The following table collects the calculated transverse speed of sound, bulk modulus, elastic constant C33 and mean nearest-neighbour distance of 10 crystals that contain gallium. The calculations were carried out in UPET 0.3.1 at the PET-OMAD-S level.

| crystal | structure | transverse speed of sound (km/s) | bulk modulus (GPa) | C33 (GPa) | mean nearest-neighbour distance (Å) |
|---|---|---|---|---|---|
| GaIn2N3 | P3m1 | 2.977 | 141.69 | 280 | 2.047 |
| ScAl2Ga3N6 | P-4m2 | 4.087 | 177.57 | 248 | 1.938 |
| Al2GaSb2P | P3m1 | 2.636 | 57.79 | 114 | 2.506 |
| GaAlAs2 | I-42d | 2.866 | 65.29 | 98 | 2.456 |
| Al2GaSbAs2 | I-4m2 | 2.708 | 59.10 | 87 | 2.505 |
| AlGaAg2S4 | I-4 | 2.100 | 69.96 | 82 | 2.328 |
| Mg2VGaP4 | I-4 | 2.480 | 67.57 | 79 | 2.340 |
| NbGaTe2 | P-3m1 | 1.479 | 42.01 | 53 | 2.894 |
| BaAlGa | P-6m2 | 2.223 | 34.83 | 49 | 2.913 |
| Cs2GaTlCl6 | P4/mmm | 1.608 | 26.29 | 49 | 2.787 |

The bulk modulus and the mean nearest-neighbour distance tend to move in opposite directions across the table. The tendency does not hold for NbGaTe2 and Cs2GaTlCl6. With a bulk modulus of 42.01 GPa, NbGaTe2 exceeds Cs2GaTlCl6 (26.29 GPa), but the mean nearest-neighbour distance of NbGaTe2, 2.894 Å, is larger than that of Cs2GaTlCl6, 2.787 Å. The highest bulk modulus in the table belongs to ScAl2Ga3N6, with 177.57 GPa, and the lowest to Cs2GaTlCl6, with 26.29 GPa.